The entries in the table are the substitution energy and distance to the site's neighbours of 15 point defects in crystals that contain sulfur, computed with MACE-MPA-0 in MACE 0.3.16.

| crystal | crystal structure | defect | substitution energy (eV) | mean distance to neighbours (Å) |
|---|---|---|---|---|
| CuCSN | P6_3mc | Si-doped, cell of 32 atoms | 3.069 | 1.6244 |
| VCu3S4 | P-43m | Ti-doped, cell of 32 atoms | −0.744 | 2.2875 |
| ZnS | P6_3mc | W-doped, cell of 32 atoms | 4.129 | 2.3289 |
| CuS | P6_3/mmc | Se-doped, cell of 36 atoms | 0.379 | 2.3642 |
| TaWS4 | – | Nb-doped, sheet, cell of 36 atoms | −0.008 | 2.4744 |
| MgZn2S3 | P3m1 | As-doped, cell of 48 atoms | 2.807 | 2.4809 |
| ZnHgS2 | P3m1 | In-doped, cell of 36 atoms | 0.438 | 2.5375 |
| Cd2SeS | P3m1 | As-doped, cell of 36 atoms | 1.384 | 2.5982 |
| GaS | – | Br-doped, sheet, cell of 36 atoms | 0.336 | 2.6129 |
| Re4As6S3 | R3m | Nb-doped, cell of 26 atoms | −0.506 | 2.6743 |
| CdSnS3 | R32 | Bi-doped, cell of 30 atoms | 0.502 | 2.7945 |
| CsLaS2 | R-3m | P-doped, cell of 28 atoms | 2.525 | 2.9028 |
| Pb4TeSe2S | Pmmm | As-doped, cell of 32 atoms | 1.394 | 3.0144 |
| HfS2 | – | I-doped, sheet, cell of 36 atoms | 0.396 | 3.0393 |
| Pb4SeS3 | R-3m | Br-doped, cell of 32 atoms | −0.234 | 3.1839 |

For these crystals, the distance to the site's neighbours and the substitution energy appear to be unrelated. The distance to the site's neighbours ranges from 1.6244 Å for Si-doped CuCSN to 3.1839 Å for Br-doped Pb4SeS3.